Results for crystals of space group P6_3/mmc: minimum direct gap and volume per atom

We calculated minimum direct gap and volume per atom for 7 crystals of space group P6_3/mmc. The runs used rSCAN in VASP 6.6.1. Results are in the table. The calculations do not give the mean atomic mass. The formula fixes it.

```
crystal  minimum direct gap (eV)  volume per atom (Å³)  mean atomic mass (u)
ScN                        1.543                13.427                 29.48
YN                         1.373                17.087                 51.46
Si                         1.607                20.055                 28.09
MgS2                       1.409                20.292                 29.48
Ge                         0.235                22.974                 72.63
MgSe2                      0.316                24.659                 60.75
PbTe                       1.363                43.224                167.40
```

The volume per atom of PbTe is the largest in the set (43.224 Å³). The volume per atom of ScN is the smallest (13.427 Å³). In most cases, a higher mean atomic mass goes with a larger volume per atom. Compare ScN and Si. Mean atomic mass: 29.48 u and 28.09 u. Volume per atom: 13.427 Å³ and 20.055 Å³. So ScN has the higher mean atomic mass but the smaller volume per atom.